Here I report calculated change in volume per atom, substitution energy and distance to the site's neighbours for 10 point defects in crystals that contain antimony. All values come from PBE calculations carried out in VASP 6.6.1.

| crystal | crystal structure | defect | change in volume (%) | substitution energy (eV) | mean distance to neighbours (Å) |
|---|---|---|---|---|---|
| Al2SbP | Ima2 | Ge-doped, cell of 32 atoms | 0.798 | 1.42 | 2.508 |
| ScNiSb | half-Heusler | Co-doped, cell of 24 atoms | -0.018 | 0.63 | 2.626 |
| Al3SbAs2 | P3m1 | Sn-doped, cell of 24 atoms | 2.141 | 1.88 | 2.637 |
| GaInSbAs | R3m | Cd-doped, cell of 28 atoms | -0.877 | 0.54 | 2.706 |
| Cu2Sb | P4/nmm | Fe-doped, cell of 24 atoms | -0.215 | 0.28 | 2.712 |
| CaZn2Sb2 | P-3m1 | Al-doped, cell of 30 atoms | 0.419 | 0.46 | 2.727 |
| Ga2SbAs | Pmm2 | Te-doped, cell of 24 atoms | 3.670 | 0.42 | 2.786 |
| Al2GaInSb4 | Pm | Hg-doped, cell of 32 atoms | 0.764 | 0.80 | 2.814 |
| InSb | zinc blende | Cd-doped, cell of 32 atoms | -0.395 | 0.36 | 2.837 |
| Sn2SbCl | R-3m | O-doped, cell of 28 atoms | 0.254 | -0.64 | 2.941 |

I observe a tendency for the substitution energy to decrease as the distance to the site's neighbours increases, with some exceptions. An exception is found for Hg-doped Al2GaInSb4 and Fe-doped Cu2Sb: the distance to the site's neighbours of Hg-doped Al2GaInSb4 is larger (2.814 Å against 2.712 Å), yet its substitution energy is higher (0.80 eV against 0.28 eV). Of all entries, Sn-doped Al3SbAs2 has the highest substitution energy (1.88 eV) and O-doped Sn2SbCl the lowest (-0.64 eV). I consider neutral defects only, with energies taken relative to the pure elements as the reservoirs for exchanged atoms.